The table lists 13 point defects in crystals that contain oxygen. For each, the maximum atomic spin moment and gap between filled and empty levels come from r2SCAN calculations run in the unnamed plane-wave code.

| crystal | crystal structure | defect | max. spin moment of an atom (μB) | gap between filled and empty levels (eV) |
|---|---|---|---|---|
| MnMoO4 | P2/c | Mn-on-Mo antisite, cell of 24 atoms | 3.5 | 0.000 |
| LiO | P6_3/mmc | middle pair of Co dopants, cell of 72 atoms | 2.6 | 1.038 |
| Ca2VO3 | C2/m | Zr-doped, cell of 48 atoms | 2.3 | 0.273 |
| Nb2O5 | Pbam | F interstitial, cell of 29 atoms | 0.8 | 1.747 |
| ZnWO4 | P2/c | 12.5% N | 0.6 | 1.013 |
| BaBe3O4 | P-62c | N-doped, cell of 64 atoms | 0.5 | 0.000 |
| Zr3TiO8 | P-43m | 12.5% N | 0.5 | 0.000 |
| BeO | P4_2/mnm | Au-doped, cell of 64 atoms | 0.5 | 0.609 |
| ZrTi3O8 | Cmmm | Zr vacancy, cell of 47 atoms | 0.4 | 0.000 |
| ZrO2 | P2_1/c | Au-doped, cell of 24 atoms | 0.4 | 0.817 |
| Na2MoO4 | spinel | Ta-doped, cell of 56 atoms | 0.2 | 0.000 |
| LaYO3 | P-3m1 | Sr-doped, cell of 30 atoms | 0.2 | 0.000 |
| Ti4Bi2O11 | C2/m | Ge-doped, cell of 51 atoms | 0.2 | 1.425 |

Sorting by maximum atomic spin moment does not sort the gap between filled and empty levels in any recognizable way.